**Formation energy and volume per atom for crystals of three elements**

The table below lists the formation energy and volume per atom of 9 crystals of three elements, calculated at the rev-vdW-DF2 level with VASP 6.6.1. Unlike the other columns, the mean atomic mass is fixed by the formula and not calculated.

```
crystal	formation energy (eV/atom)	volume per atom (Å³)	mean atomic mass (u)
PdRuSn8 (I-4c2)	-0.1914	23.72	116
WSnS4 (Pmn2_1)	-0.5349	21.51	72
MoTeS (R3m)	-0.5968	21.02	85
AuBS2 (Pmc2_1)	-0.0844	19.63	68
Ni4Te3Se (P4mm)	-0.1805	19.57	87
Sc6Al2O (Fm-3m)	-0.9728	18.86	38
Mo2SeS3 (P2_1/m)	-0.9468	18.55	61
V2GaC (R3m)	-0.5497	11.82	46
CrSbO3 (P4mm)	-1.6137	11.67	44
```

Crystals whose volume per atom is larger mostly show a higher mean atomic mass as well. Compare WSnS4 with Ni4Te3Se: volume per atom 21.51 Å³ against 19.57 Å³, mean atomic mass 72 u against 87 u. Here the larger volume per atom comes with a lower mean atomic mass, contrary to the tendency. Another exception concerns Sc6Al2O and V2GaC. Although Sc6Al2O has the larger volume per atom of the two, 18.86 Å³ as opposed to 11.82 Å³, its mean atomic mass of 38 u is lower than the 46 u found for V2GaC. Of the crystals listed, PdRuSn8 has the largest volume per atom (23.72 Å³) and CrSbO3 the smallest (11.67 Å³).